## Table of effective hole mass and effective electron mass for single layers

The table below collects the effective hole mass and effective electron mass for 10 single layers. Every value comes from a PBEsol calculation carried out in GPAW 26.7.0 with local orbitals.

| crystal | hole mass (mₑ) | electron mass (mₑ) |
|---|---|---|
| MgZnSn6O8 | 7.572 | 0.47 |
| MgSn3O4 | 6.744 | 0.47 |
| ZnSn3O4 | 4.017 | 0.61 |
| NbAgCl6 | 1.470 | 1.65 |
| Bi5SbSe9 | 0.765 | 0.11 |
| Bi2Te3 | 0.540 | 0.09 |
| WMoSe4 | 0.525 | 0.44 |
| W2MoTe6 | 0.476 | 0.44 |
| PbS | 0.157 | 0.15 |
| Sn2TeSe | 0.083 | 0.09 |

A larger effective electron mass mostly goes together with a larger effective hole mass in this set, with some exceptions. An example that runs the other way is NbAgCl6, whose effective electron mass of 1.65 mₑ is larger than the 0.47 mₑ of MgZnSn6O8, while its effective hole mass, 1.470 mₑ, is smaller than the 7.572 mₑ found for MgZnSn6O8.